### Mean nearest-neighbour distance and minimum direct gap in a set of sheets that contain cadmium

The table below gives the mean nearest-neighbour distance and minimum direct gap of 13 sheets that contain cadmium. I calculated all values with PBE+D3(BJ) in VASP.

| crystal | form | mean nearest-neighbour distance (Å) | minimum direct gap (eV) |
|---|---|---|---|
| MgCd2Cl6 | 2 layers | 2.55 | 4.00 |
| HfCdCl6 | single layer | 2.49 | 3.77 |
| CdCl2 | 3 layers | 2.66 | 3.67 |
| CdI2O6 | single layer | 1.90 | 3.50 |
| ZnCdBr4 | single layer | 2.67 | 3.36 |
| CdF2 | turned 180°, F over Cd | 2.28 | 3.26 |
| CdBiClO2 | 2 layers | 2.24 | 3.06 |
| TiCdCl6 | 2 layers | 2.39 | 2.01 |
| CdPb3O4 | single layer | 2.31 | 1.76 |
| CdSn3O4 | single layer | 2.19 | 1.52 |
| CdGeBr6 | 3 layers | 2.55 | 1.38 |
| CdPbTe2 | 3 layers | 2.90 | 0.94 |
| Cd2AsI | single layer | 2.69 | 0.34 |

Sorting the crystals by minimum direct gap does not bring their mean nearest-neighbour distances into any recognizable pattern. At 2.90 Å, the mean nearest-neighbour distance of CdPbTe2 is the largest in the set. The smallest mean nearest-neighbour distance belongs to CdI2O6, with 1.90 Å.